The following table contains the change in volume per atom, density of states near the Fermi level and distance to the site's neighbours of 10 point defects in crystals that contain molybdenum. All values are calculated, using r2SCAN in VASP.

| crystal | crystal structure | defect | change in volume (%) | DOS within 0.4 eV of the Fermi level (states/eV per atom) | mean distance to neighbours (Å) |
|---|---|---|---|---|---|
| TiMo | CsCl type | Hf-doped, cell of 32 atoms | 1.007 | 1.471 | 2.8043 |
| Mo2C | Pbcn | 12.5% Si | 4.075 | 0.581 | 2.3361 |
| TaMo5 | Cmmm | 10% Pb | 3.701 | 0.578 | 2.8310 |
| TiMo7 | Cmmm | Ta-doped, cell of 32 atoms | 0.463 | 0.503 | 2.7442 |
| ZrIr2MoSi2 | Pmn2_1 | Ni-doped, cell of 24 atoms | −1.040 | 0.474 | 2.4088 |
| W6MoN7 | P-6m2 | 14.3% Cl | 9.206 | 0.472 | 2.6976 |
| ZrMoN2 | P-6m2 | 11.1% Hf | −0.252 | 0.431 | 2.2985 |
| NbMoCN | P3m1 | 25% Sb | 5.029 | 0.418 | 2.3020 |
| WMoN2 | Pmc2_1 | 25% Ta | 0.841 | 0.383 | 2.1945 |
| Zr2Mo2SiC3 | P6_3mc | 25% Al | 0.756 | 0.348 | 2.9011 |

The table does not suggest any clear connection between the change in volume per atom and the density of states near the Fermi level. The 3 crystals that contain zirconium have a mean change in volume per atom of −0.179 %, the remaining ones a mean of 3.475 %. The largest change in volume per atom in the table belongs to W6MoN7 with 14.3% Cl, at 9.206 %. The smallest belongs to Ni-doped ZrIr2MoSi2, at −1.040 %.